Calculated mean nearest-neighbour distance, lattice parameter c and maximum zone-centre phonon frequency without LO shift of crystals with the wurtzite structure

Listed below are the mean nearest-neighbour distance, lattice parameter c and maximum zone-centre phonon frequency without LO shift of 7 crystals with the wurtzite structure. All values were calculated with HSE06 in the unnamed code.

```
crystal,mean nearest-neighbour distance (Å),c (Å),"max. phonon at Γ, no LO shift (cm⁻¹)"
CdTe,2.84,7.5974,141.45
InP,2.55,6.8335,336.37
CdO,2.19,5.7046,456.07
MnO,2.07,5.3525,467.87
ZnO,1.98,5.2220,548.98
BP,1.95,5.2772,838.99
BN,1.55,4.1907,1155.94
```

Without exception, the sequence in maximum zone-centre phonon frequency without LO shift runs opposite to the sequence in mean nearest-neighbour distance. Among these crystals, CdTe has the largest mean nearest-neighbour distance, at 2.84 Å, and BN the smallest mean nearest-neighbour distance, at 1.55 Å.